## Volume per atom and elastic constant C44 for a set of crystals of three elements

We calculated the volume per atom and elastic constant C44 of 10 crystals of three elements. The method was PET-OMat-S, and the program was UPET 0.3.1.

```
crystal   structure  volume per atom (Å³)  C44 (GPa)
GaInTe3    P6_3/mmc                33.221       5.38
LaYGe4       P6/mmm                22.977      23.34
InAg6Sn       Fm-3m                19.208      24.51
TaCrN2         P3m1                11.969      31.69
Mg3V2As3        R32                17.765      32.99
Co2PtSi6      P-3m1                13.921      53.21
HfMn6Ga6     P6/mmm                14.191      63.51
Ta2NbGe3      P-3m1                18.314      93.24
MnFe2Ni9     P4/mmm                11.105     134.02
MgWN2      P6_3/mmc                 9.886     159.27
```

MgWN2 has the highest elastic constant C44 in the table, 159.27 GPa. GaInTe3 has the lowest, 5.38 GPa. The elastic constant C44 and the volume per atom tend to move in opposite ways. A higher elastic constant C44 usually comes with a smaller volume per atom. Compare Ta2NbGe3 and TaCrN2: elastic constant C44 93.24 GPa and 31.69 GPa, volume per atom 18.314 Å³ and 11.969 Å³. Here the crystal with the higher elastic constant C44 has the larger volume per atom, against the trend.